Crystals of space group R-3m that contain chlorine compared by mean nearest-neighbour distance and band gap

The mean nearest-neighbour distance and band gap of 14 crystals of space group R-3m that contain chlorine were calculated with CP2K at the PBEsol level and are collected in the table. The mean atomic mass is not a calculated result but follows from the formula.

```
crystal      mean atomic mass (u)  mean nearest-neighbour distance (Å)  band gap (eV)
Cu2H3ClO3                      24                               1.3424           0.00
BaHgCl2F2                      74                               2.4243           1.96
BaCdCl2F2                      60                               2.4872           2.96
Cs4GaPCl12                     59                               2.5294           0.36
Cs4VGaCl12                     60                               2.5717           0.00
Cs4TaGaCl12                    67                               2.5973           1.06
Cs4NbGaCl12                    62                               2.6024           0.54
Cs4TiGeCl12                    60                               2.6309           2.22
Cu2ICl                         72                               2.6441           0.00
Cs4HfGeCl12                    67                               2.6695           2.36
Cs4ZrGeCl12                    62                               2.6807           2.37
Cs4GeSnCl12                    64                               2.6886           2.06
Au2ICl                        139                               2.8198           0.00
Ba2NCl                         81                               2.9291           1.14
```

In Cs4VGaCl12 0.00 eV, Cs4NbGaCl12 0.54 eV, Cs4TaGaCl12 1.06 eV, where one element moves down its group, the band gap goes up at every step. Knowing the band gap of a crystal here says little about its mean nearest-neighbour distance. Averaged over the 4 crystals that contain germanium, the band gap is 2.25 eV. For the others it is 0.80 eV.